Overview of density, formation energy and volume per atom in crystals of space group I4/mmm that contain nitrogen

This page collects the density, formation energy and volume per atom of 13 crystals of space group I4/mmm that contain nitrogen, as calculated with r2SCAN in VASP. The column for mean atomic mass is derived from the formula alone and is not a calculated result.

| crystal | density (g/cm³) | formation energy (eV/atom) | mean atomic mass (u) | volume per atom (Å³) |
|---|---|---|---|---|
| ZrHf4N5 | 12.5 | −1.986 | 88 | 11.597 |
| Zr2TaN3 | 9.7 | −1.642 | 68 | 11.569 |
| Zr2TaC2N | 9.1 | −1.139 | 67 | 12.146 |
| HfNb3N4 | 9.8 | −1.371 | 64 | 10.922 |
| Nb4SiCN2 | 7.4 | −0.480 | 55 | 12.402 |
| HfV3N4 | 8.5 | −1.335 | 48 | 9.494 |
| Zr4CrC2N3 | 6.7 | −1.384 | 48 | 12.041 |
| Y2GaN3 | 6.0 | −1.262 | 48 | 13.333 |
| HfTi3N4 | 7.8 | −1.964 | 47 | 10.109 |
| YSc2InN4 | 5.7 | −1.524 | 44 | 12.654 |
| Y2ScAlN4 | 5.0 | −1.634 | 38 | 12.612 |
| Ti2N2O | 3.3 | −2.213 | 28 | 14.149 |
| KNa2BN2 | 2.3 | −0.694 | 21 | 15.101 |

On the whole, crystals with a higher density have a smaller volume per atom, though the trend is not strict. This does not hold for ZrHf4N5 and HfV3N4. The density of ZrHf4N5 is higher (12.5 g/cm³ against 8.5 g/cm³), but its volume per atom of 11.597 Å³ is larger than the 9.494 Å³ of HfV3N4. Density is mean atomic mass over volume per atom, so the heavier atoms of ZrHf4N5 (88 u, compared with 48 u for HfV3N4) outweigh its larger volume per atom and make it the denser crystal. The volume per atom ranges from 9.494 Å³ for HfV3N4 up to 15.101 Å³ for KNa2BN2.